For 14 titanium vacancies, the outward shift of the neighbours and maximum shift of a host atom were calculated with PET-OMAD-S using UPET, and the results are collected below.

| crystal | crystal structure | defect | mean outward shift of neighbours (Å) | max. shift of a host atom (Å) |
|---|---|---|---|---|
| Ti3IrSi4 | Pm | Ti vacancy (site 1 of 3), cell of 31 atoms | -0.15 | 0.26 |
| TiTaSi4 | Amm2 | Ti vacancy, cell of 29 atoms | -0.09 | 0.18 |
| TiP | rock salt | Ti vacancy, cell of 31 atoms | -0.08 | 0.08 |
| ZrTiSi4 | Amm2 | Ti vacancy, cell of 29 atoms | -0.08 | 0.14 |
| ZrTiH2 | Pmmm | Ti vacancy, cell of 31 atoms | -0.08 | 0.16 |
| Ti3NbSi4 | Pmmm | Ti vacancy (next to 8 Si and 4 Ti), cell of 31 atoms | -0.05 | 0.16 |
| TiTaAl6 | Cmmm | Ti vacancy, cell of 31 atoms | -0.01 | 0.13 |
| Ti5Ru4W | P4/mmm | Ti vacancy (site 1 of 3), cell of 39 atoms | 0.00 | 0.13 |
| Ti2Ta2NbC5 | C2/m | Ti vacancy, cell of 29 atoms | 0.04 | 0.07 |
| TiTaNbC3 | I4mm | Ti vacancy, cell of 29 atoms | 0.04 | 0.06 |
| Hf2Ti2NbN5 | R3m | Ti vacancy (site 2 of 2), cell of 39 atoms | 0.06 | 0.13 |
| TiTaWN3 | P3m1 | Ti vacancy, cell of 23 atoms | 0.07 | 0.10 |
| Ti3CN2 | P-3m1 | Ti vacancy (next to 6 N), cell of 23 atoms | 0.07 | 0.07 |
| HfTiN2 | P4/mmm | Ti vacancy, cell of 31 atoms | 0.08 | 0.09 |

The Ti vacancy in HfTiN2 has the largest outward shift of the neighbours in the table, at 0.08 Å, and the Ti vacancy in Ti3IrSi4 the smallest, at -0.15 Å. A larger outward shift of the neighbours tends to come with a smaller maximum shift of a host atom in this table.

The Ti vacancy in Ti5Ru4W and the Ti vacancy in TiP go against this: the Ti vacancy in Ti5Ru4W has an outward shift of the neighbours of 0.00 Å and the Ti vacancy in TiP one of -0.08 Å, but the maximum shift of a host atom is 0.13 Å for the Ti vacancy in Ti5Ru4W and 0.08 Å for the Ti vacancy in TiP, so that of the Ti vacancy in Ti5Ru4W is larger. The same break in the trend shows up for the Ti vacancy in HfTiN2 and the Ti vacancy in TiTaNbC3. Although the Ti vacancy in HfTiN2 has the larger outward shift of the neighbours of the two (0.08 Å versus 0.04 Å), its maximum shift of a host atom (0.09 Å) is larger than that of the Ti vacancy in TiTaNbC3 (0.06 Å). On average, the outward shift of the neighbours comes to 0.07 Å for the 4 crystals that contain nitrogen and to -0.05 Å for the remaining ones.